For 7 crystals of space group I-4 I calculated the elastic constant C33 and volume per atom with PET-OMAD-S+D3(BJ), using UPET, and collected the results in the table below.

| crystal | C33 (GPa) | volume per atom (Å³) |
|---|---|---|
| Mg2SiSnN4 | 174.83 | 11.990 |
| Zn2SiGeP4 | 134.08 | 18.668 |
| Al5AsP4 | 120.10 | 20.378 |
| GaAg2BSe4 | 81.74 | 20.701 |
| Zn2SiGeAs4 | 108.13 | 21.213 |
| InPS4 | 40.89 | 22.106 |
| Zn2SiGeSb4 | 80.05 | 26.581 |

The highest elastic constant C33 in the table belongs to Mg2SiSnN4 (174.83 GPa). The lowest belongs to InPS4 (40.89 GPa). There is a general tendency for the volume per atom to be smaller when the elastic constant C33 is higher, but it is a tendency, not a strict rule. For Zn2SiGeAs4 and GaAg2BSe4, the elastic constant C33 is 108.13 GPa and 81.74 GPa, and the volume per atom is 21.213 Å³ and 20.701 Å³. Here the crystal with the higher elastic constant C33 has the larger volume per atom, against the tendency. In Zn2SiGeP4 134.08 GPa, Zn2SiGeAs4 108.13 GPa, Zn2SiGeSb4 80.05 GPa, one element is replaced by heavier members of the same group, and each step gives a smaller value of the elastic constant C33. If you take the 4 entries that contain silicon, their elastic constant C33 averages 124.27 GPa. For the others the average is 80.91 GPa.